Defect formation energy, maximum atomic spin moment and gap between filled and empty levels of oxygen interstitials, calculated

Calculated values of defect formation energy, maximum atomic spin moment and gap between filled and empty levels follow for 6 oxygen interstitials. Method: PBE. Program: VASP.

```
crystal    crystal structure                            defect  defect formation energy (eV)  max. spin moment of an atom (μB)  gap between filled and empty levels (eV)
AlGaCu2O4               P2/m  O interstitial, cell of 33 atoms                           0.6                              0.41                                     0.346
ScInCu2O4               P2/m  O interstitial, cell of 33 atoms                          -0.3                              0.41                                     0.505
LaAgO2                  R-3m  O interstitial, cell of 29 atoms                           0.8                              0.65                                     0.496
LaScNb2O8                I-4  O interstitial, cell of 25 atoms                           2.7                              0.68                                     0.000
KBa3Ru2O9           P6_3/mmc  O interstitial, cell of 31 atoms                           0.2                              1.65                                     0.000
MnS                    I-4m2  O interstitial, cell of 33 atoms                          -1.4                              4.01                                     0.218
```

Sorting by gap between filled and empty levels roughly reverses the order by maximum atomic spin moment. A larger gap between filled and empty levels mostly means a smaller maximum atomic spin moment. The O interstitial in MnS and the O interstitial in LaScNb2O8 do not fit. With 0.218 eV against 0.000 eV, the O interstitial in MnS has the larger gap between filled and empty levels. Its maximum atomic spin moment, 4.01 μB, is nonetheless larger than that of the O interstitial in LaScNb2O8, 0.68 μB.

All defects are neutral. Energies refer to exchange of atoms with the pure elements.